For 13 crystals of four elements, the effective electron mass and band gap were calculated with LDA+U using SIESTA 5.4.2, and the results are collected in the table below. The calculations do not produce the mean atomic mass, which is determined by the formula of each crystal.

| crystal | structure | electron mass (mₑ) | mean atomic mass (u) | band gap (eV) |
|---|---|---|---|---|
| CaHfPb2O6 | P4mm | 0.3 | 72.9 | 1.05 |
| Ba3ZrHf2O9 | Cmmm | 0.4 | 66.9 | 3.31 |
| CaZrPb2O6 | P4mm | 0.3 | 64.2 | 1.01 |
| BaCuSF | P4/nmm | 0.5 | 63.0 | 1.90 |
| HfGeSn2O8 | Cmm2 | 0.3 | 51.4 | 1.60 |
| HfMn2SnO6 | R3 | 0.4 | 50.3 | 2.07 |
| ZrGeSn2O8 | Cmm2 | 0.3 | 44.1 | 1.64 |
| Sr2TiSnO6 | I4/m | 0.5 | 43.8 | 3.04 |
| Zr2TiSnO8 | I-4m2 | 0.8 | 39.8 | 3.35 |
| TiMn2SnO6 | R3 | 1.0 | 37.2 | 1.80 |
| Mg2TiSnO6 | R3 | 0.6 | 31.1 | 3.21 |
| YScV2O8 | I-4 | 2.2 | 30.3 | 2.53 |
| Li8SiSnO8 | Amm2 | 0.7 | 18.4 | 3.38 |

Sorting the table by effective electron mass shows the mean atomic mass generally decreasing, with some exceptions. The tendency does not hold for Ba3ZrHf2O9 and HfGeSn2O8. The effective electron mass is 0.4 mₑ for Ba3ZrHf2O9 and 0.3 mₑ for HfGeSn2O8, while the mean atomic mass is 66.9 u and 51.4 u respectively, so the mean atomic mass of Ba3ZrHf2O9 is higher. A second departure from the trend is found for BaCuSF and ZrGeSn2O8. Although the effective electron mass of BaCuSF is larger (0.5 mₑ compared with 0.3 mₑ), its mean atomic mass is higher, at 63.0 u against 44.1 u for ZrGeSn2O8.